This table holds calculated mean nearest-neighbour distance, density and formation energy for 10 crystals of three elements. The method is r2SCAN, and the program is the unnamed code. The mean atomic mass is read off the formula. It is not an output of the calculations.

```
crystal       structure  mean nearest-neighbour distance (Å)  mean atomic mass (u)  density (g/cm³)  formation energy (eV/atom)
NbAsO4             Pnna                                 1.82                 38.64              4.8                      -2.163
MgMoO4           I4_1/a                                 1.85                 30.71              4.7                      -2.423
Fe6Si2B           P-62m                                 2.25                 44.67              6.9                      -0.267
Mg2Be9Ga          P-62m                                 2.30                 16.62              2.5                       0.360
TiPt2Mo5          P-4m2                                 2.54                114.72             12.3                      -0.245
AlCuAg             C2/m                                 2.64                 66.13              7.5                      -0.052
LiAlTe2            P3m1                                 2.77                 72.28              4.5                      -0.706
SrCd2Si2          P-3m1                                 2.78                 73.72              4.8                      -0.036
Ba7CaPb16            Pm                                 3.27                179.86              7.9                      -0.604
CsNaSe     half-Heusler                                 3.41                 78.29              3.2                      -1.081
```

Crystals with a higher mean atomic mass mostly have a larger mean nearest-neighbour distance too. NbAsO4 and Mg2Be9Ga go against this. NbAsO4 has the higher mean atomic mass, 38.64 u to 16.62 u, while its mean nearest-neighbour distance of 1.82 Å is smaller than the 2.30 Å of Mg2Be9Ga. The mean nearest-neighbour distance ranges from 1.82 Å for NbAsO4 up to 3.41 Å for CsNaSe.